**Films with (111) faces, minimum direct gap, electron affinity and ionisation energy from calculation**

Calculations with WC in SIESTA 5.4.2 give the minimum direct gap, electron affinity and ionisation energy of the 8 films with (111) faces shown in the table.

```
crystal     crystal structure                               film  minimum direct gap (eV)  electron affinity (eV)  ionisation energy (eV)
SrF2(111)            fluorite                             10.0 Å                    6.982                     0.6                   7.423
Si3Cl(111)                  –  10 Å, H-capped, Cl at the surface                    1.412                     4.7                   5.590
Ag2O(111)               Pn-3m                              5.4 Å                    0.748                     4.7                   5.352
Si3Br(111)                  –  10 Å, H-capped, Br at the surface                    1.364                     4.4                   5.159
Si3H(111)                   –   10 Å, H-capped, H at the surface                    1.678                     3.8                   4.830
Si(111)               diamond                   18.8 Å, H-capped                    1.504                     3.9                   4.708
RbNaS(111)                  –             9 Å, Na at the surface                    1.940                     2.0                   3.739
Rb2S(111)                   –             9 Å, Rb at the surface                    2.428                     0.3                   2.498
```

In most cases the electron affinity is smaller where the minimum direct gap is larger. The tendency does not hold for SrF2(111) and Rb2S(111): the minimum direct gap of SrF2(111) is larger (6.982 eV against 2.428 eV), while its electron affinity is larger (0.6 eV against 0.3 eV).